For 11 crystals of four elements, the table gives the mean nearest-neighbour distance, minimum optical phonon frequency and formation energy as calculated in VASP at the PBE level.

```
crystal     structure  mean nearest-neighbour distance (Å)  min. optical phonon at Γ (cm⁻¹)  formation energy (eV/atom)
Al3BAs2N2        Pmm2                                 2.06                           -595.9                     -0.3041
Ba2TlReO6       Fm-3m                                 2.22                           -217.6                     -1.9250
YPb2BiO6        Fm-3m                                 2.29                           -193.2                     -1.5631
Mg2TaAlO6      P4/mmm                                 2.00                           -191.4                     -2.5008
ZrTiGe2O6        I4mm                                 1.96                           -175.0                     -2.2346
Sr2ZrTiO6        Pmm2                                 2.13                           -164.9                     -3.2063
ZrSnPb2O6      P4/mmm                                 2.24                           -113.2                     -1.9166
Mg2ZnCdSe4       P4mm                                 2.72                            -70.4                     -0.8129
CdHgTeSe         Pmm2                                 2.76                             23.2                     -0.3460
AlGaIn2As4       Pmm2                                 2.56                             52.9                     -0.3088
Mg2ZnAsP         P3m1                                 2.59                            110.3                     -0.5042
```

There is a tendency for the mean nearest-neighbour distance to be larger when the minimum optical phonon frequency is higher. The tendency does not hold for ZrTiGe2O6 and Ba2TlReO6. Although ZrTiGe2O6 has a higher minimum optical phonon frequency (-175.0 cm⁻¹ against -217.6 cm⁻¹), its mean nearest-neighbour distance of 1.96 Å is smaller than the 2.22 Å of Ba2TlReO6. A negative frequency in the table stands for an imaginary frequency. It means that the structure is not stable in this form.